### Table of elastic constant C44, Poisson's ratio and Debye temperature, crystals of space group P3m1

The table below lists the elastic constant C44, Poisson's ratio and Debye temperature of 16 crystals of space group P3m1, calculated with MACE-MPA-0 in MACE 0.3.16.

| crystal | C44 (GPa) | Poisson's ratio | elastic Debye temperature (K) |
|---|---|---|---|
| Ti3V3Al2C4 | 133.2 | 0.24 | 756.2 |
| Ti2NbSiC4 | 45.6 | 0.35 | 494.3 |
| Al3AsPN | 33.8 | 0.34 | 420.3 |
| TiTa2Co8W | 60.7 | 0.34 | 359.7 |
| ZrSiC2 | 13.0 | 0.41 | 358.8 |
| Ga3As2P | 34.1 | 0.27 | 331.9 |
| Fe2CoPd | 38.5 | 0.38 | 313.4 |
| TaCrCo | 61.3 | 0.36 | 312.3 |
| TaCo2Cu | 34.5 | 0.36 | 274.5 |
| Ge7Pb | 24.8 | 0.29 | 252.6 |
| Co5Pt3SiGe3 | 44.4 | 0.42 | 235.8 |
| Ge5Pb | 21.3 | 0.31 | 228.4 |
| BeCd5Se3S3 | 12.2 | 0.36 | 199.4 |
| ZnCdHgTe3 | 12.0 | 0.33 | 156.9 |
| CuAuSnBi | 22.1 | 0.38 | 152.0 |
| AlAuSe2 | 6.7 | 0.43 | 124.9 |

Ti3V3Al2C4 shows the highest elastic constant C44, 133.2 GPa, whereas AlAuSe2 shows the lowest, 6.7 GPa. There is a general tendency for the elastic constant C44 to be higher in crystals whose Debye temperature is higher.

The tendency does not hold for ZrSiC2 and Co5Pt3SiGe3. Although the Debye temperature of ZrSiC2 is higher (358.8 K, compared with 235.8 K), its elastic constant C44 of 13.0 GPa is lower than the 44.4 GPa of Co5Pt3SiGe3. The 3 crystals that contain titanium have a mean elastic constant C44 of 79.8 GPa, the remaining ones a mean of 27.6 GPa.